Computed change in volume per atom and distance to the site's neighbours across point defects in crystals that contain oxygen

For 11 point defects in crystals that contain oxygen, we calculated the change in volume per atom and distance to the site's neighbours with CHGNet 0.3.0+D3(BJ) as implemented in the chgnet package.

| crystal | crystal structure | defect | change in volume (%) | mean distance to neighbours (Å) |
|---|---|---|---|---|
| TaVO5 | Pmm2 | 10% N | 0.60 | 1.606 |
| AlGaO3 | R32 | Zn-doped, cell of 40 atoms | 2.20 | 2.093 |
| MgZnGe2O6 | R3 | Au-doped, cell of 40 atoms | 2.43 | 2.198 |
| MgHfTiO5 | Amm2 | V-doped, cell of 48 atoms | −1.33 | 1.999 |
| BaSrMgTeO6 | F-43m | 16.7% N | 0.60 | 2.083 |
| MgZnO2 | Pmn2_1 | 25% N, +1% biaxial strain in the (001) plane | 0.90 | 2.015 |
| ZrGeO4 | I-4m2 | Nb-doped, cell of 30 atoms | −0.36 | 2.020 |
| Y2O3 | P-3m1 | 5.56% N | 0.27 | 2.537 |
| Ba5SrO6 | C2/m | Na-doped, cell of 24 atoms | −2.06 | 2.760 |
| ZnAlGaO4 | R3m | 25% N | 0.97 | 1.869 |
| Cd2SnO4 | Pbam | Ag-doped, cell of 28 atoms | −0.27 | 2.413 |

We find no clear link between the distance to the site's neighbours and the change in volume per atom in this set. Na-doped Ba5SrO6 shows the largest distance to the site's neighbours, 2.760 Å. At the other end, TaVO5 with 10% N has the smallest distance to the site's neighbours, 1.606 Å.